**Computed band gap and mean nearest-neighbour distance for crystals of space group P2_1**

We calculated the band gap and mean nearest-neighbour distance of 18 crystals of space group P2_1 with PBEsol in VASP. The table collects the results. Unlike the other columns, the mean atomic mass follows directly from the formula.

| crystal | band gap (eV) | mean atomic mass (u) | mean nearest-neighbour distance (Å) |
|---|---|---|---|
| Pt2AsN3 | 0.000 | 84.5 | 1.752 |
| Ga2FeCo | 0.000 | 63.6 | 2.377 |
| Cr2AlAs | 0.000 | 51.5 | 2.374 |
| CrFeSiGe | 0.000 | 52.1 | 2.312 |
| InNi2Sb | 0.000 | 88.5 | 2.530 |
| CrMoSi2 | 0.000 | 51.0 | 2.362 |
| Co4Si3Ge | 0.000 | 49.1 | 2.306 |
| CoPdGe2 | 0.000 | 77.7 | 2.396 |
| Pt4Si3Ge | 0.000 | 117.2 | 2.430 |
| Al2NiPt | 0.000 | 76.9 | 2.457 |
| HfVO4 | 0.000 | 48.9 | 1.940 |
| LiAgSe | 0.000 | 64.6 | 2.631 |
| WTeO6 | 0.468 | 50.9 | 1.873 |
| Fe2SbAsS2 | 0.623 | 62.1 | 2.256 |
| Ge2PN3 | 0.675 | 36.4 | 1.673 |
| ZnI2O6 | 2.908 | 46.1 | 1.867 |
| ZnH4SN2 | 3.086 | 16.2 | 1.326 |
| ZrHf3O8 | 3.774 | 62.9 | 2.085 |

In general, the mean nearest-neighbour distance is larger for crystals whose mean atomic mass is higher. Against this tendency, Pt2AsN3 has a higher mean atomic mass than Cr2AlAs (84.5 u and 51.5 u) and still a smaller mean nearest-neighbour distance (1.752 Å and 2.374 Å). The same holds for ZrHf3O8 and CrMoSi2: although the mean atomic mass of ZrHf3O8 (62.9 u) is higher than that of CrMoSi2 (51.0 u), the mean nearest-neighbour distance of ZrHf3O8 (2.085 Å) is smaller than that of CrMoSi2 (2.362 Å). The mean nearest-neighbour distance ranges from 1.326 Å for ZnH4SN2 to 2.631 Å for LiAgSe.